## The elastic constant C12, mean nearest-neighbour distance and elastic constant C44 of crystals that contain lutetium

Here we look at 12 crystals that contain lutetium. For each one, the table gives the elastic constant C12, mean nearest-neighbour distance and elastic constant C44 as calculated with MACE-MPA-0 using MACE 0.3.16.

| crystal | structure | C12 (GPa) | mean nearest-neighbour distance (Å) | C44 (GPa) |
|---|---|---|---|---|
| LuMg2 | P6_3/mmc | 50 | 3.24 | 19 |
| LuS | rock salt | 33 | 2.70 | 26 |
| LuMg2 | cubic Laves | 28 | 3.16 | 28 |
| LaLuSc2O6 | R3 | 104 | 2.15 | 41 |
| Lu2Si3N4O3 | P-42_1m | 115 | 1.79 | 58 |
| Lu2Zr2O7 | Fd-3m | 92 | 2.14 | 74 |
| Lu2Sn2O7 | Fd-3m | 121 | 2.11 | 95 |
| Lu2Si2O7 | Fd-3m | 121 | 1.89 | 101 |
| LuScAl2O6 | Fm-3m | 109 | 1.97 | 129 |
| LuAl2BiO6 | Fm-3m | 132 | 2.03 | 140 |
| LuScAl2O6 | P-3m1 | 129 | 1.93 | 142 |
| LuSc2N3 | P-3m1 | 88 | 2.29 | 158 |

Among these crystals, LuAl2BiO6 has the highest elastic constant C12 (132 GPa). The lowest value, 28 GPa, is found for LuMg2 (cubic Laves). As a general pattern, the mean nearest-neighbour distance tends to be smaller where the elastic constant C12 is higher. Some crystals may not follow it. Exceptions do occur, such as LuAl2BiO6 compared with Lu2Si3N4O3. With 132 GPa against 115 GPa, LuAl2BiO6 has the higher elastic constant C12, but its mean nearest-neighbour distance (2.03 Å) is larger than that of Lu2Si3N4O3 (1.79 Å).

Remember that some of these crystals exist only on paper, and calculations of this kind do not show whether all of them can be made.